### Current results on minimum direct gaps for crystals that contain silicon

The table below lists the minimum direct gaps I have calculated so far for 10 crystals that contain silicon, using WC in FLEUR. Before these calculations, the structures had been relaxed with r2SCAN. The mean atomic mass in the table is not a calculated result. It follows directly from the formula of each crystal.

<table>
<tr><th>crystal</th><th>minimum direct gap (eV)</th><th>mean atomic mass (u)</th></tr>
<tr><td>CdAg2SiTe4 (I-42m)</td><td>0.2</td><td>108.3</td></tr>
<tr><td>LuSiO (R-3m)</td><td>1.0</td><td>73.0</td></tr>
<tr><td>RuSi (P2_13)</td><td>0.3</td><td>64.6</td></tr>
<tr><td>Si3Ge5 (Pmm2)</td><td>0.5</td><td>55.9</td></tr>
<tr><td>SiGe (R-3m)</td><td>0.4</td><td>50.4</td></tr>
<tr><td>Si5Ge3 (Amm2)</td><td>0.5</td><td>44.8</td></tr>
<tr><td>Si3Ge (P2/m)</td><td>0.5</td><td>39.2</td></tr>
<tr><td>Si3Ge (R3m)</td><td>1.1</td><td>39.2</td></tr>
<tr><td>SiC (wurtzite)</td><td>3.9</td><td>20.0</td></tr>
<tr><td>SiC (P6_3mc)</td><td>3.1</td><td>20.0</td></tr>
</table>

As far as I can see, the minimum direct gap tends to run against the mean atomic mass: where the mean atomic mass is higher, the minimum direct gap is usually smaller. The trend does not hold for LuSiO and SiGe. Although the mean atomic mass of LuSiO is higher (73.0 u compared with 50.4 u), its minimum direct gap of 1.0 eV is larger than the 0.4 eV of SiGe.